For this table I ran UPET with PET-OMat-S+D3(BJ) on 12 crystals that contain indium and took their elastic constant C33, elastic constant C12 and volume per atom from the output.

| crystal | structure | C33 (GPa) | C12 (GPa) | volume per atom (Å³) |
|---|---|---|---|---|
| AlInBi2 | P-4m2 | 50 | 19.68 | 35.3 |
| Ga3InTe4 | P3m1 | 38 | 21.45 | 31.1 |
| Ga2InP3 | P6_3mc | 163 | 52.66 | 22.0 |
| VInC2 | P6_3mc | 242 | 142.07 | 13.8 |
| InF3 | R-3c | 71 | −2.39 | 15.0 |
| InPS4 | I-4 | 35 | 7.51 | 23.6 |
| LiInCl4 | R-3m | 37 | 36.90 | 22.4 |
| AlInS3 | R3c | 117 | 72.19 | 19.2 |
| Ga3InTeSe3 | P3m1 | 37 | 21.47 | 27.0 |
| TaInC2 | P6_3mc | 220 | 148.55 | 15.3 |
| AlInSbAs | P3m1 | 112 | 40.59 | 28.6 |
| YInN2 | P-4m2 | 129 | 68.92 | 16.9 |

Where the elastic constant C33 is higher, the elastic constant C12 is mostly higher as well. InF3 and LiInCl4 don't fit the trend. Although InF3 has the higher elastic constant C33 (71 GPa versus 37 GPa), its elastic constant C12 is lower: −2.39 GPa against 36.90 GPa.